The table lists Young's modulus, lattice parameter c, elastic constant C13 and Debye temperature for 15 crystals of the NiAs type, all computed with PET-OMat-S in UPET.

| crystal | Young's modulus (GPa) | c (Å) | C13 (GPa) | elastic Debye temperature (K) |
|---|---|---|---|---|
| CoPt | 247.7 | 8.56 | 115.68 | 346 |
| IrPb | 107.1 | 5.67 | 110.66 | 193 |
| AgPt | 143.5 | 9.54 | 99.31 | 245 |
| ScS | 122.6 | 6.38 | 88.13 | 466 |
| ZrTe | 150.9 | 7.98 | 87.11 | 325 |
| ZnCo | 130.0 | 8.34 | 86.53 | 348 |
| RhPb | 97.2 | 5.79 | 85.15 | 209 |
| PtSn | 105.5 | 5.50 | 84.11 | 215 |
| ScSe | 105.5 | 6.52 | 75.74 | 348 |
| PdPb | 46.5 | 5.73 | 63.61 | 143 |
| ScTe | 81.3 | 6.81 | 59.13 | 268 |
| PtPb | 62.5 | 5.53 | 53.03 | 148 |
| AuSn | 52.6 | 5.59 | 50.04 | 154 |
| CuSn | 72.9 | 5.12 | 48.54 | 234 |
| CoRh | 243.3 | 8.36 | 45.27 | 437 |

CoPt has the highest Young's modulus (247.7 GPa), PdPb the lowest (46.5 GPa). A larger lattice parameter c usually goes with a higher Young's modulus. PdPb breaks the pattern relative to PtSn, with a larger lattice parameter c (5.73 Å vs 5.50 Å) but a lower Young's modulus (46.5 GPa vs 105.5 GPa). IrPb and ScTe go against the trend too. The lattice parameter c is larger for ScTe (6.81 Å against 5.67 Å), but the Young's modulus of ScTe is lower (81.3 GPa against 107.1 GPa). The Young's modulus averages 207.0 GPa over the 3 crystals that contain cobalt and 95.7 GPa over the rest.